I used VASP with PBEsol to calculate the mean nearest-neighbour distance and band gap of 15 films with (11-20) faces that contain phosphorus, and the table lists the results.

```
crystal              crystal structure                     film  mean nearest-neighbour distance (Å)  band gap (eV)
Al5As3P2(11-20)                    R3m                    4.0 Å                               2.3507           1.97
CdSnP2(11-20)                     P3m1                    4.2 Å                               2.4404           1.53
Cd2PI(11-20)                       R3m                    8.7 Å                               2.5597           1.39
Al3In2As2P3(11-20)                 R3m                    8.1 Å                               2.3984           1.24
Al3Ga2AsP4(11-20)                  R3m                    7.8 Å                               2.3441           1.15
Al2Ga4BiSbP4(11-20)                  –   8 Å, Bi at the surface                               2.3921           0.80
CaCuP(11-20)                  P6_3/mmc                    8.0 Å                               2.4343           0.77
AlGa2P3(11-20)                    P3m1                    5.8 Å                               2.3367           0.35
Ga4In6As5P5(11-20)                   –  10 Å, Ga at the surface                               2.5992           0.00
GaSbP6(11-20)                      R3m                   14.5 Å                               2.2978           0.00
WP(11-20)                      WC type                    4.8 Å                               2.4188           0.00
EuZn2AsP(11-20)                   P3m1                    6.1 Å                               2.5019           0.00
HgP2(11-20)                   P6_3/mmc                    6.6 Å                               2.3742           0.00
LiCrPBr(11-20)                    P3m1                    3.5 Å                               2.3872           0.00
CdSnAsP(11-20)                     R3m                    6.4 Å                               2.5092           0.00
```

Averaged over the 5 crystals that contain aluminium, the band gap is 1.10 eV. For the rest of the table, the mean is 0.37 eV. I find no clear connection between the band gap and the mean nearest-neighbour distance of these crystals.